Computed defect formation energy and maximum shift of a host atom of point defects in crystals that contain germanium

The table lists defect formation energy and maximum shift of a host atom for 13 point defects in crystals that contain germanium. I calculated every value with PBE, running the unnamed code.

<table>
<tr><th>crystal</th><th>crystal structure</th><th>defect</th><th>defect formation energy (eV)</th><th>max. shift of a host atom (Å)</th></tr>
<tr><td>Zn2GeSnN4</td><td>Pc</td><td>N vacancy (site 1 of 4), cell of 31 atoms</td><td>1.7</td><td>0.2</td></tr>
<tr><td>SiGe6Sn5</td><td>P31m</td><td>Ge vacancy (site 3 of 3), cell of 35 atoms</td><td>1.9</td><td>0.6</td></tr>
<tr><td>Si4Ge5Sn</td><td>I-4m2</td><td>Si interstitial, cell of 31 atoms</td><td>3.4</td><td>0.2</td></tr>
<tr><td>GaAuGeSe4</td><td>I-4</td><td>Se vacancy, cell of 34 atoms</td><td>1.2</td><td>1.2</td></tr>
<tr><td>SiGe</td><td>zinc blende</td><td>H interstitial, cell of 55 atoms</td><td>1.5</td><td>0.5</td></tr>
<tr><td>FeGe</td><td>P6/mmm</td><td>Ge interstitial, cell of 37 atoms</td><td>1.1</td><td>1.2</td></tr>
<tr><td>Si4Ge3Sn</td><td>P3m1</td><td>Ge vacancy (site 2 of 3), cell of 31 atoms</td><td>2.3</td><td>0.2</td></tr>
<tr><td>SiGe4SnPb2</td><td>Amm2</td><td>Si vacancy, cell of 31 atoms</td><td>1.2</td><td>1.1</td></tr>
<tr><td>Ge3SnTe2Se2</td><td>Pm</td><td>Te-on-Se antisite (3-fold site), cell of 32 atoms</td><td>0.4</td><td>0.1</td></tr>
<tr><td>GeSnO4</td><td>P2_1/c</td><td>Ge vacancy, cell of 35 atoms</td><td>11.2</td><td>0.3</td></tr>
<tr><td>V2Mo8Si3Ge3</td><td>C2</td><td>Mo vacancy (9-fold site), cell of 31 atoms</td><td>1.5</td><td>0.2</td></tr>
<tr><td>Ge2Sn3</td><td>R-3m</td><td>Ge-on-Sn antisite (next to 3 Ge and 1 Sn), cell of 30 atoms</td><td>0.1</td><td>0.2</td></tr>
<tr><td>CdCu2GeSe4</td><td>I-42m</td><td>Ge-on-Cu antisite, cell of 32 atoms</td><td>1.5</td><td>0.3</td></tr>
</table>

Of all the crystals here, the Ge vacancy in GeSnO4 has the highest defect formation energy (11.2 eV) and the Ge-on-Sn antisite in Ge2Sn3 the lowest (0.1 eV). As far as this table goes, knowing the maximum shift of a host atom tells you little about the defect formation energy.

These are neutral defects. The energies assume the atoms are exchanged with the pure elements.